The table lists the degree of spin polarisation near the Fermi level, density of states near the Fermi level and maximum atomic spin moment of 18 crystals of space group P2/m. All values were calculated with PBEsol in SIESTA 5.4.2.

```
crystal     degree of spin polarisation (%)  DOS within 0.2 eV of the Fermi level (states/eV per atom)  max. spin moment of an atom (μB)
Li2TiNiS4                             21.80                                                       0.51                              0.31
TaVTe4                                23.58                                                       0.57                              1.44
CoCuAg2                               68.29                                                       0.91                              1.60
CoCu                                  64.02                                                       0.94                              1.60
Co2Cu                                 70.67                                                       1.12                              1.61
Co3Ni                                 62.67                                                       0.83                              1.63
Co5Ni                                 71.88                                                       1.08                              1.64
VPtTe4                                50.29                                                       0.63                              1.71
CoPt                                  59.15                                                       1.04                              1.84
MnFe5                                 46.48                                                       0.99                              2.24
MnCoSb4                               34.71                                                       0.47                              2.26
Fe7Co                                 32.65                                                       0.81                              2.41
FeCo5                                 65.66                                                       1.01                              2.46
Cr3MoAs4                              33.53                                                       0.67                              2.58
Cr3RuAs4                              19.59                                                       0.56                              2.62
FeCo2Pt                               61.29                                                       0.90                              2.68
FeCo2Pd                               68.15                                                       0.88                              2.71
MnFeCo3Pd3                            57.34                                                       0.92                              3.34
```

There is a tendency for the degree of spin polarisation near the Fermi level to increase with the density of states near the Fermi level. The tendency does not hold for CoPt and CoCuAg2. Although the density of states near the Fermi level of CoPt is higher (1.04 states/eV per atom against 0.91 states/eV per atom), its degree of spin polarisation near the Fermi level is lower (59.15 % against 68.29 %).